We calculated the densities of states near the Fermi level of 7 crystals that contain silicon with PBE+rVV10L, using VASP, and collected the results in the table. All structures had first been relaxed with a separate method, PBEsol. Mean atomic masses were taken from the formulas, not from the calculations.

```
crystal      structure  mean atomic mass (u)  DOS within 0.2 eV of the Fermi level (states/eV per atom)
CaSi              Cmcm                 34.08                                                       0.46
Ni2SiGe           P2_1                 54.53                                                       0.36
HfTiTaSi6           P2                 63.98                                                       0.28
CoNi3Si2Ge2         Pm                 54.56                                                       0.28
Ni4Si3Ge            Pm                 48.96                                                       0.28
PdPt3SiGe3          Pm                117.20                                                       0.25
ZrHfSi2         P2_1/m                 81.47                                                       0.24
```

The density of states near the Fermi level ranges from 0.24 states/eV per atom for ZrHfSi2 up to 0.46 states/eV per atom for CaSi. As a rule, the higher the density of states near the Fermi level, the lower the mean atomic mass, though not without exceptions. Ni4Si3Ge and Ni2SiGe break the rule: Ni2SiGe has a higher density of states near the Fermi level (0.36 states/eV per atom against 0.28 states/eV per atom) and still a higher mean atomic mass (54.53 u against 48.96 u).